# Elastic constant C44 and mean nearest-neighbour distance for a set of crystals that contain hafnium

The table below lists the calculated elastic constant C44 and mean nearest-neighbour distance of 15 crystals that contain hafnium, obtained with PET-MAD-S 1.6 in UPET.

| crystal | C44 (GPa) | mean nearest-neighbour distance (Å) |
|---|---|---|
| Hf2VN3 (P-3m1) | 181.8 | 2.18 |
| HfTi2Nb2N5 (R-3m) | 170.7 | 2.16 |
| HfV3N4 (R-3m) | 168.6 | 2.10 |
| HfNb4C2N3 (R-3m) | 161.4 | 2.21 |
| Zr3HfNb4N8 (P-6m2) | 160.6 | 2.23 |
| HfTi5N6 (P-6m2) | 147.7 | 2.14 |
| Hf2MoCN2 (P3m1) | 139.1 | 2.19 |
| HfRuC (P-62m) | 134.8 | 2.36 |
| HfRhSi (P-62m) | 107.4 | 2.56 |
| ZrHf4N5 (I4/mmm) | 93.4 | 2.25 |
| HfOs (CsCl type) | 87.3 | 2.81 |
| HfS2 (Fd-3m) | 38.2 | 2.55 |
| HfGaP2F (P-6m2) | 29.2 | 2.32 |
| HfTaAl2 (P3m1) | 21.0 | 2.85 |
| HfNbGe2 (P4/mmm) | 19.6 | 2.66 |

The elastic constant C44 ranges from 19.6 GPa for HfNbGe2 up to 181.8 GPa for Hf2VN3. If the rows are compared pairwise, the one with the larger mean nearest-neighbour distance usually has the lower elastic constant C44. HfRhSi runs against this trend. Its mean nearest-neighbour distance is larger than that of HfGaP2F (2.56 Å against 2.32 Å), yet its elastic constant C44 is higher (107.4 GPa against 29.2 GPa). Similar mean nearest-neighbour distance does not guarantee similar elastic constant C44, as Zr3HfNb4N8 (2.23 Å, 160.6 GPa) and ZrHf4N5 (2.25 Å, 93.4 GPa) show. Among the crystals, 8 contain nitrogen. Their mean elastic constant C44 is 152.9 GPa, while that of the others is 62.5 GPa.